# Table of electron affinity and mean nearest-neighbour distance: films that contain gallium

The electron affinity and mean nearest-neighbour distance of 9 films that contain gallium were computed in Quantum ESPRESSO at the PBEsol level and are listed here.

```json
[
  {"crystal": "GaInP2(110)", "crystal structure": "I-42d", "film": "4.0 Å", "electron affinity (eV)": 3.76, "mean nearest-neighbour distance (Å)": 2.344},
  {"crystal": "Ba9Al2GaN9(0001)", "crystal structure": "–", "film": "8 Å, Al at the surface", "electron affinity (eV)": 2.31, "mean nearest-neighbour distance (Å)": 2.207},
  {"crystal": "InGaZnO4(11-20)", "crystal structure": "R3m", "film": "5.0 Å", "electron affinity (eV)": 4.71, "mean nearest-neighbour distance (Å)": 1.935},
  {"crystal": "AlGaInN3(100)", "crystal structure": "P2_1", "film": "9.8 Å", "electron affinity (eV)": 4.15, "mean nearest-neighbour distance (Å)": 1.922},
  {"crystal": "AlGa3As2P2(010)", "crystal structure": "Cm", "film": "5.9 Å", "electron affinity (eV)": 5.04, "mean nearest-neighbour distance (Å)": 2.369},
  {"crystal": "Ga2O3(100)", "crystal structure": "C2/m", "film": "6.0 Å", "electron affinity (eV)": 4.85, "mean nearest-neighbour distance (Å)": 1.868},
  {"crystal": "AlGaIn2N4(11-20)", "crystal structure": "R3m", "film": "8.3 Å", "electron affinity (eV)": 4.58, "mean nearest-neighbour distance (Å)": 1.957},
  {"crystal": "AlGa3As3P(11-20)", "crystal structure": "R3m", "film": "4.0 Å", "electron affinity (eV)": 3.77, "mean nearest-neighbour distance (Å)": 2.361},
  {"crystal": "GaInN2(11-20)", "crystal structure": "R3m", "film": "8.4 Å", "electron affinity (eV)": 4.65, "mean nearest-neighbour distance (Å)": 1.957}
]
```

AlGa3As2P2(010) has the largest mean nearest-neighbour distance, 2.369 Å, while Ga2O3(100) has the smallest, 1.868 Å. In this table, the mean nearest-neighbour distance and the electron affinity show no clear relation. With almost equal mean nearest-neighbour distances of 2.369 Å and 2.361 Å, the crystals AlGa3As2P2(010) and AlGa3As3P(11-20) still differ in electron affinity, at 5.04 eV and 3.77 eV.